### Computed band gap, density, formation energy and effective electron mass, crystals of space group Cm

For 7 crystals of space group Cm, band gap, density, formation energy and effective electron mass were calculated with r2SCAN, using VASP 6.6.1. The results are collected below.

| crystal | band gap (eV) | density (g/cm³) | formation energy (eV/atom) | electron mass (mₑ) |
|---|---|---|---|---|
| Zn7Hg2Te6S3 | 0.4 | 5.9 | −0.5220 | 0.11 |
| Al2Ga2InAs5 | 1.3 | 4.8 | −0.5041 | 0.08 |
| Ga2In4AsP5 | 1.1 | 4.7 | −0.4055 | 0.08 |
| Mg3Zn2CdO6 | 2.1 | 4.6 | −2.1970 | 0.29 |
| Mg3HgSe2S2 | 1.8 | 4.1 | −1.2238 | 0.19 |
| ScAl2B5N8 | 2.8 | 3.5 | −1.0244 | 0.48 |
| ScAl2B5P8 | 0.6 | 2.8 | −0.2653 | 0.35 |

Most crystals with a larger effective electron mass have a lower density, with some exceptions. Compare Zn7Hg2Te6S3 and Ga2In4AsP5. With 0.11 mₑ, the effective electron mass of Zn7Hg2Te6S3 is larger than the 0.08 mₑ of Ga2In4AsP5, yet its density, 5.9 g/cm³, is higher than 4.7 g/cm³. Crystals that contain aluminium, 3 in number, average 0.30 mₑ in effective electron mass, compared with 0.17 mₑ for the rest.